So what we're looking at is change in volume per atom, substitution energy and density of states near the Fermi level for 14 zirconium-doped crystals, all calculated with r2SCAN in the unnamed code.

| crystal | crystal structure | defect | change in volume (%) | substitution energy (eV) | DOS within 0.4 eV of the Fermi level (states/eV per atom) |
|---|---|---|---|---|---|
| YRu3B2 | Cmmm | Zr-doped, −1.6% biaxial strain in the (10-10) plane, cell of 36 atoms | 0.1 | −0.118 | 0.59 |
| ScCu2N2Cl | P-6m2 | Zr-doped, cell of 24 atoms | 1.0 | −0.612 | 0.74 |
| RuO2 | P4_2/mnm | Zr-doped, cell of 24 atoms | 3.1 | −6.217 | 0.59 |
| Y5Si3 | P6_3/mcm | Zr-doped, cell of 32 atoms | −1.3 | 0.319 | 0.60 |
| Ti | hcp | Zr-doped, cell of 36 atoms | 1.0 | 0.240 | 1.08 |
| Sc5Ge3 | P6_3/mcm | Zr-doped, cell of 32 atoms | 0.0 | 0.295 | 0.60 |
| HfOs2 | P6_3/mmc | Zr-doped, cell of 36 atoms | 0.1 | −0.008 | 0.83 |
| Ta2NbN3 | P-62c | Zr-doped, cell of 36 atoms | 0.8 | −1.302 | 0.09 |
| HfMoC2 | P-3m1 | Zr-doped, cell of 36 atoms | 0.2 | 0.238 | 0.34 |
| TaNb2Co3 | P4/mmm | Zr-doped, cell of 24 atoms | 1.0 | −0.281 | 0.47 |
| YNbN2 | P6_3/mmc | Zr-doped, cell of 32 atoms | 1.0 | −0.838 | 0.13 |
| WSiGe | Pmmn | Zr-doped, cell of 24 atoms | 2.4 | −0.787 | 0.21 |
| ScAl | CsCl type | Zr-doped, cell of 32 atoms | 0.0 | 0.277 | 0.47 |
| HfSi | Pnma | Zr-doped, cell of 32 atoms | 0.3 | −0.251 | 0.26 |

Now compare change in volume per atom with substitution energy: crystals with a larger change in volume per atom mostly have a lower substitution energy. Not every crystal fits, though. Zr-doped Ti has a change in volume per atom of 1.0 % against 0.3 % for Zr-doped HfSi, but its substitution energy, at 0.240 eV, is higher than the −0.251 eV of Zr-doped HfSi. Among these crystals, Zr-doped Y5Si3 has the highest substitution energy, 0.319 eV, while Zr-doped RuO2 has the lowest, −6.217 eV. The energies below are for neutral defects, with atoms exchanged with the pure elements.